Calculated values of band gap and net spin moment per atom for crystals that contain tantalum

Using VASP 6.6.1, we computed the band gap and net spin moment per atom of 8 crystals that contain tantalum at the LAK level. The results are listed in the table. The structures entering the calculations were taken from an earlier relaxation with r2SCAN. The mean atomic mass is included for reference and is fixed by the formula, independent of the calculations. It should be kept in mind that such calculations do not establish whether every one of these crystals can be synthesised, and several exist only on paper.

| crystal | mean atomic mass (u) | band gap (eV) | net moment per atom (μB) |
|---|---|---|---|
| Ta2Nb2CrN5 (P-6m2) | 67.0 | 0.000 | 0.12 |
| Hf2TaVO8 (Cmm2) | 59.7 | 0.908 | 0.17 |
| HfTiTaO6 (Imm2) | 55.9 | 0.216 | 0.11 |
| TaFeO4 (Cmm2) | 50.1 | 1.435 | 0.83 |
| TaFeO4 (P2/c) | 50.1 | 1.767 | 0.83 |
| TaVO4 (I4_1md) | 49.3 | 0.703 | 0.33 |
| Ti2TaNbO8 (Pmmm) | 41.5 | 0.000 | 0.16 |
| Ti2TaNbO8 (C222) | 41.5 | 0.000 | 0.16 |

- The mean net spin moment per atom is 0.14 μB among the 3 crystals that contain titanium and 0.46 μB among the remaining ones.
- A larger band gap is, for most of the crystals, accompanied by a larger net spin moment per atom.
- This trend is not without exceptions. HfTiTaO6 has a larger band gap than Ti2TaNbO8 (Pmmm) (0.216 eV against 0.000 eV), yet its net spin moment per atom is smaller (0.11 μB against 0.16 μB).